Table: density and mean nearest-neighbour distance for crystals of space group Immm

The density and mean nearest-neighbour distance of 18 crystals of space group Immm follow, all computed in GPAW with PBE.

| crystal | density (g/cm³) | mean nearest-neighbour distance (Å) |
|---|---|---|
| FeW2B2 | 14.2 | 2.104 |
| HfTa2C3 | 13.7 | 2.252 |
| HfMoGe2 | 10.1 | 2.643 |
| HfVB4 | 8.4 | 1.982 |
| HgPb2Te3 | 8.3 | 3.170 |
| WMo3Si8 | 7.1 | 2.607 |
| TiNb2C3 | 6.9 | 2.201 |
| InAs | 6.7 | 2.869 |
| InTe | 6.6 | 2.947 |
| Co2IrSi6 | 6.4 | 2.345 |
| TiSn3O8 | 6.1 | 2.022 |
| YSc2Sb3 | 5.6 | 2.954 |
| TiGe3O8 | 5.4 | 1.913 |
| Sc2AlAs3 | 4.7 | 2.677 |
| Al2Ni | 4.6 | 2.550 |
| Sc3NiC4 | 4.5 | 1.874 |
| Na3Ag2F5 | 4.4 | 2.375 |
| TiSi3O8 | 4.1 | 1.804 |

The table shows no consistent connection between density and mean nearest-neighbour distance.